Bromine vacancies, calculated outward shift of the neighbours, maximum gap near the Fermi level and defect formation energy

All values in this table were calculated with PBE, using VASP. It covers the outward shift of the neighbours, maximum gap near the Fermi level and defect formation energy of 9 bromine vacancies.

```
crystal   crystal structure                                                                  defect  mean outward shift of neighbours (Å)  max. gap near the Fermi level (eV)  defect formation energy (eV)
Rb2PtBr6              Fm-3m                                            Br vacancy, cell of 35 atoms                                 -0.03                                 0.4                           1.2
Ag2BrCl                R-3m  Br vacancy, −1.5% biaxial strain in the (0001) plane, cell of 27 atoms                                  0.49                                 0.5                           2.4
Ag4Br3Cl              Pm-3m                                            Br vacancy, cell of 31 atoms                                 -0.81                                 1.2                           1.6
KNaBr2F8               I422                                            Br vacancy, cell of 23 atoms                                  0.92                                 1.6                           3.4
CsLiBr2              P4/nmm                              Br vacancy (6-fold site), cell of 31 atoms                                  0.00                                 3.3                           4.1
NaBr                   R-3m   Br vacancy, +1.5% biaxial strain in the (111) plane, cell of 31 atoms                                  0.05                                 3.5                           4.2
CaBr2                     –                                     Br vacancy, sheet, cell of 35 atoms                                 -0.01                                 3.5                           4.1
BeBr2                P3_121                                            Br vacancy, cell of 26 atoms                                  0.81                                 3.7                           2.6
K3BrCl2               P-3m1                                            Br vacancy, cell of 35 atoms                                 -0.02                                 3.7                           4.1
```

A higher defect formation energy mostly went together with a larger maximum gap near the Fermi level. The Br vacancy in CsLiBr2 and the Br vacancy in BeBr2 went against this trend. The Br vacancy in CsLiBr2 had the higher defect formation energy of the two (4.1 eV against 2.6 eV), yet its maximum gap near the Fermi level was smaller: 3.3 eV against 3.7 eV.

The energies listed were for neutral defects, referenced to the pure elements as the source and sink of atoms.